Calculations with PBEsol in the unnamed plane-wave code have now been completed for 13 crystals of space group Fmm2 that contain silicon, and the table presents the resulting electron mean free path at 300 K, density, Poisson's ratio and transverse speed of sound.

\begin{tabular}{lrrrr}
\hline
crystal & electron mean free path at 300 K (nm) & density (g/cm³) & Poisson's ratio & transverse speed of sound (km/s) \\
\hline
ZrTa2MoSi2 & 4.6 & 10.415 & 0.27 & 3.245 \\
TiTa3Si2 & 4.4 & 11.461 & 0.24 & 3.373 \\
HfTa3Si2 & 4.6 & 13.200 & 0.24 & 3.137 \\
ZrTa2NbSi2 & 4.6 & 10.101 & 0.24 & 3.465 \\
Ta3MoSi2 & 2.7 & 12.464 & 0.29 & 3.015 \\
V3WSi2 & 2.0 & 8.178 & 0.28 & 3.734 \\
Ti3MoSi2 & 3.5 & 5.538 & 0.23 & 4.579 \\
ZrHfTa2Si2 & 5.6 & 11.238 & 0.23 & 3.285 \\
ZrTa3Si2 & 4.6 & 11.611 & 0.24 & 3.297 \\
V3MoSi2 & 2.0 & 6.356 & 0.28 & 4.187 \\
Zr3MoSi2 & 4.2 & 6.768 & 0.23 & 3.895 \\
Ta3NbSi2 & 5.0 & 12.075 & 0.28 & 3.081 \\
Zr3WSi2 & 4.6 & 8.185 & 0.23 & 3.605 \\
\hline
\end{tabular}

At the upper end of the range, HfTa3Si2 reaches a density of 13.200 g/cm³. At the lower end stands Ti3MoSi2, with 5.538 g/cm³. The table shows a tendency for the density to decrease as the transverse speed of sound increases, though not without exceptions.

The comparison of TiTa3Si2 with ZrTa2MoSi2 runs against this tendency. Although the transverse speed of sound of TiTa3Si2 is higher, at 3.373 km/s compared with 3.245 km/s, its density of 11.461 g/cm³ is higher than the 10.415 g/cm³ of ZrTa2MoSi2. Along TiTa3Si2 11.461 g/cm³, ZrTa3Si2 11.611 g/cm³, HfTa3Si2 13.200 g/cm³, where a single element descends its group, each step brings an increase in the density.